Calculated density of states near the Fermi level and maximum atomic spin moment for point defects in crystals that contain palladium

This section reports calculated density of states near the Fermi level and maximum atomic spin moment for 8 point defects in crystals that contain palladium. All values come from WC calculations carried out in FLEUR MaX-R8.1. Prior to these calculations, all structures had been relaxed using PBEsol.

| crystal | crystal structure | defect | DOS within 0.4 eV of the Fermi level (states/eV per atom) | max. spin moment of an atom (μB) |
|---|---|---|---|---|
| LiMnPd2 | Heusler | Li vacancy, cell of 31 atoms | 0.3 | 3.82 |
| TiZnPd2 | P4/mmm | 25% Mn | 0.7 | 3.91 |
| FeCoNiPd | Pmmm | 25% Cu | 0.8 | 2.91 |
| Fe2NiPd | P4/mmm | 12.5% Co | 0.8 | 2.76 |
| Fe3Pd3Pt2 | P-4m2 | 25% Zn | 0.9 | 2.98 |
| Co2Pd | I4/mmm | 20% Cu | 1.0 | 1.74 |
| FePd3 | Cu3Au type | Au-doped, cell of 32 atoms | 1.0 | 3.26 |
| Ni2Pd | Immm | 25% Pt | 1.5 | 0.81 |

Crystals with a larger maximum atomic spin moment tend, on the whole, to have a lower density of states near the Fermi level. One departure from the trend involves Au-doped FePd3 and Fe2NiPd with 12.5% Co. The maximum atomic spin moment is 3.26 μB for Au-doped FePd3 and 2.76 μB for Fe2NiPd with 12.5% Co, whereas the density of states near the Fermi level is 1.0 states/eV per atom and 0.8 states/eV per atom respectively, so the density of states near the Fermi level of Au-doped FePd3 is higher despite its larger maximum atomic spin moment. In terms of density of states near the Fermi level, Ni2Pd with 25% Pt (1.5 states/eV per atom) and the Li vacancy in LiMnPd2 (0.3 states/eV per atom) mark the two ends of the range.